Comparing work function and density of states near the Fermi level across films that contain lanthanum

The table lists 7 films that contain lanthanum together with their work function and density of states near the Fermi level. All values were calculated with PBE in SIESTA 5.4.2. The atomic positions and cell shapes had already been relaxed with PBEsol. The present calculations start from those structures.

```
crystal          crystal structure                    film  work function (eV)  DOS within 0.2 eV of the Fermi level (states/eV per atom)
La3H4I2(111)                     –  10 Å, I at the surface                 4.1                                                      0.278
LaC2(100)                   I4/mmm                   3.9 Å                 2.9                                                      0.329
La3H4N2(111)                     –  10 Å, N at the surface                 3.8                                                      0.340
LaYAl6(11-20)                P-6m2                  16.1 Å                 3.3                                                      0.427
NaLaZn2Ag2(010)                 Cm                   7.0 Å                 2.9                                                      0.584
LaZnNi(10-10)                P-62m                  12.3 Å                 2.1                                                      0.796
La2CCl(11-20)                 R-3m                   3.8 Å                 0.7                                                      1.015
```

On the whole, a higher density of states near the Fermi level goes with a smaller work function in this table. A few crystals may not follow this. LaYAl6(11-20) and LaC2(100) go against this tendency. LaYAl6(11-20) has the higher density of states near the Fermi level of the two (0.427 states/eV per atom and 0.329 states/eV per atom), but its work function of 3.3 eV is larger than that of LaC2(100), which is 2.9 eV. The highest density of states near the Fermi level in this set belongs to La2CCl(11-20), and the lowest density of states near the Fermi level belongs to La3H4I2(111). Their values are 1.015 states/eV per atom and 0.278 states/eV per atom.